The table lists 10 point defects in crystals that contain indium with their distance to the site's neighbours and change in volume per atom. All values were calculated with PBEsol in VASP.

```
crystal      crystal structure                                                             defect  mean distance to neighbours (Å)  change in volume (%)
Ga5InP6                   Pmm2                                         Si-doped, cell of 24 atoms                           2.2813                 -0.49
Li2InAg                  F-43m                                         Cu-doped, cell of 32 atoms                           2.7212                 -1.40
GaIn3Sb3P                 Pmm2                                         Hg-doped, cell of 32 atoms                           2.7561                  0.80
AlGaIn3P5                 Imm2                                                             20% Se                           2.6532                  4.96
GaIn2P3                  I-4m2  Mg-doped, −1% biaxial strain in the (001) plane, cell of 30 atoms                           2.5124                  0.53
In2B2AsP3                   Pm                                         Zn-doped, cell of 32 atoms                           2.3073                 -2.61
Ga3In2As4P                 R3m                                         Sn-doped, cell of 30 atoms                           2.6575                  2.15
In2Au3Pd6Bi             I4/mmm                                         Cd-doped, cell of 24 atoms                           2.9391                  0.74
AlGaInAs3                 Pmm2                                         Hg-doped, cell of 24 atoms                           2.6099                 -0.20
AlGa3In4N8                P3m1                                         Pb-doped, cell of 48 atoms                           2.1940                  0.90
```

Of all entries, Cd-doped In2Au3Pd6Bi has the largest distance to the site's neighbours (2.9391 Å). At the other end stands Pb-doped AlGa3In4N8, with 2.1940 Å. No clear connection between the distance to the site's neighbours and the change in volume per atom can be seen here.